Screening crystals of two elements by volume per atom and density of states near the Fermi level

This screening covered 8 crystals of two elements. Their volume per atom and density of states near the Fermi level were computed with r2SCAN+D3(BJ) in GPAW 26.7.0 and are collected in the table. The mean atomic mass is not a calculated result. It follows directly from the chemical formula.

| crystal | structure | volume per atom (Å³) | DOS within 0.2 eV of the Fermi level (states/eV per atom) | mean atomic mass (u) |
|---|---|---|---|---|
| BiI | rock salt | 37.03 | 0.82 | 168 |
| HgTe | rock salt | 27.76 | 0.54 | 164 |
| SrHg | CsCl type | 30.81 | 0.61 | 144 |
| HgS | rock salt | 20.83 | 0.41 | 116 |
| HgS | P3_121 | 21.05 | 0.30 | 116 |
| TaSe2 | R3m | 21.99 | 0.75 | 113 |
| NbS2 | P6_3/mmc | 19.49 | 0.89 | 52 |
| AlP | rock salt | 15.86 | 0.28 | 29 |

Of all the crystals in the table, BiI has the largest volume per atom (37.03 Å³) and AlP has the smallest volume per atom (15.86 Å³). Where the volume per atom is larger, the mean atomic mass is usually higher too. TaSe2 goes against the trend when set beside HgS (rock salt). Its volume per atom is larger, 21.99 Å³ against 20.83 Å³, while its mean atomic mass is lower, 113 u against 116 u. Mean volume per atom: 20.46 Å³ for the 3 crystals that contain sulfur, 26.69 Å³ for all others.